We calculated the volume per atom and density of 16 crystals of space group F-43m at the PBE level with VASP. The values are listed in the table below. The mean atomic mass is fixed by the chemical formula and is therefore not a result of the calculations.

```
crystal  volume per atom (Å³)  density (g/cm³)  mean atomic mass (u)
W4Sn                    21.52             13.2                 170.8
Sn4Se                   33.39              5.5                 110.8
TaGa2                   18.85              9.4                 106.8
Sr4HfO                  39.47              3.8                  90.8
Ge2Sb                   25.39              5.8                  89.0
ZrRu4Si                 15.70              9.2                  87.3
ReBiH4                  10.24             10.8                  66.5
TiMoS4                  15.22              4.9                  45.3
Na4CoSi                 22.26              2.2                  29.8
Si4Cl                   24.45              2.0                  29.6
ScSi4O                  14.32              3.3                  28.9
Si5P                    15.36              3.1                  28.6
Al5P                    17.21              2.7                  27.6
RuH4Cl                   7.71              5.0                  23.4
MoH5                     4.83              5.8                  16.8
RhH6                     6.80              3.8                  15.6
```

Sr4HfO shows the largest volume per atom of all entries, 39.47 Å³. At the other end of the range lies MoH5, with 4.83 Å³. Crystals with a higher mean atomic mass generally also have a larger volume per atom, although the trend is not without exceptions. A comparison of ReBiH4 and Al5P runs against this tendency. ReBiH4 has the higher mean atomic mass of the two (66.5 u against 27.6 u), while its volume per atom (10.24 Å³) is smaller than that of Al5P (17.21 Å³). The 4 crystals that contain hydrogen have a mean volume per atom of 7.39 Å³, compared with 21.93 Å³ for the remainder.